The table lists band gap and lattice parameter a for 18 crystals of space group P3m1 that contain phosphorus, calculated with LDA in Quantum ESPRESSO. Unlike the other columns, mean atomic mass is taken from the formula rather than calculated.

```
crystal     band gap (eV)  a (Å)  mean atomic mass (u)
AlB2PN2              0.00  2.954                 17.93
AlB3P4               0.00  3.283                 22.91
Al3PN2               0.00  3.267                 23.32
GaB2PN2              0.58  2.976                 25.06
Al5GaPN5             0.00  3.188                 25.47
Al4InPN6             0.00  3.207                 28.15
AlGaPN               0.00  3.451                 35.42
B3SbAsP              0.41  3.408                 43.35
Al2InAsP4            0.00  4.081                 45.95
Ga3P2N               0.00  3.605                 47.52
Al3SbAsP             0.42  4.042                 51.43
Nb4P3C               0.00  3.252                 59.57
Ga5InSbP5            0.00  3.925                 61.67
Ga3SbAsP             0.00  4.019                 72.80
GaSb2AsP2            0.00  3.828                 75.02
In3As2P              0.00  4.214                 87.55
Al3In3Sb5P           0.00  4.357                 88.77
In6As5P              0.00  4.239                 91.21
```

The largest lattice parameter a belongs to Al3In3Sb5P (4.357 Å), the smallest to AlB2PN2 (2.954 Å). A higher mean atomic mass tends to go with a larger lattice parameter a. Against this tendency, the mean atomic mass of Nb4P3C exceeds that of AlGaPN (59.57 u against 35.42 u), while its lattice parameter a is smaller: 3.252 Å against 3.451 Å. Lattice parameter a shows no steady trend down the group: B3SbAsP 3.408 Å, Al3SbAsP 4.042 Å, Ga3SbAsP 4.019 Å. The 7 entries that contain nitrogen average 3.235 Å in lattice parameter a, against 3.877 Å for all other entries. The LDA band gaps are usually smaller than measured values. Not all of these crystals are necessarily makeable, which these calculations cannot show. Some exist only on paper.